**Point defects in crystals that contain tin: maximum shift of a host atom, density of states near the Fermi level and defect formation energy**

The table lists maximum shift of a host atom, density of states near the Fermi level and defect formation energy for 9 point defects in crystals that contain tin, calculated with PBE in VASP.

| crystal | crystal structure | defect | max. shift of a host atom (Å) | DOS within 0.4 eV of the Fermi level (states/eV per atom) | defect formation energy (eV) |
|---|---|---|---|---|---|
| NbSnS2 | P6_3/mmc | Sn-on-Nb antisite, cell of 32 atoms | 0.112 | 0.395 | 5.07 |
| ZrSnTe | P4/nmm | Zr interstitial, cell of 25 atoms | 0.363 | 0.520 | 3.94 |
| GeSn | zinc blende | Sn vacancy, cell of 31 atoms | 0.512 | 0.327 | 2.61 |
| GeSn2C | P-4m2 | Sn-on-Ge antisite, cell of 32 atoms | 0.127 | 0.244 | 0.69 |
| WSn3S8 | R-3m | S interstitial, cell of 25 atoms | 1.049 | 0.294 | 0.60 |
| CdPt2Sn | P-6m2 | Sn interstitial, cell of 33 atoms | 2.404 | 0.362 | 0.26 |
| SiGeSn2 | R3m | Ge vacancy, cell of 27 atoms | 2.156 | 0.279 | -0.07 |
| Si3Ge2SnC2 | P3m1 | Si-on-Ge antisite (3-fold site), cell of 32 atoms | 0.036 | 0.091 | -0.16 |
| ZnSnAsP | R3m | O interstitial, cell of 29 atoms | 0.545 | 0.118 | -1.66 |

- A higher defect formation energy tends to go with a higher density of states near the Fermi level, with some exceptions.
- Compared with the Sn interstitial in CdPt2Sn, the Sn-on-Ge antisite in GeSn2C has the higher defect formation energy (0.69 eV against 0.26 eV), yet its density of states near the Fermi level of 0.244 states/eV per atom is lower than the 0.362 states/eV per atom of the Sn interstitial in CdPt2Sn.
- The density of states near the Fermi level ranges from 0.091 states/eV per atom for the Si-on-Ge antisite in Si3Ge2SnC2 to 0.520 states/eV per atom for the Zr interstitial in ZrSnTe.

All defects are neutral. Their energies are for atoms exchanged with the pure elements.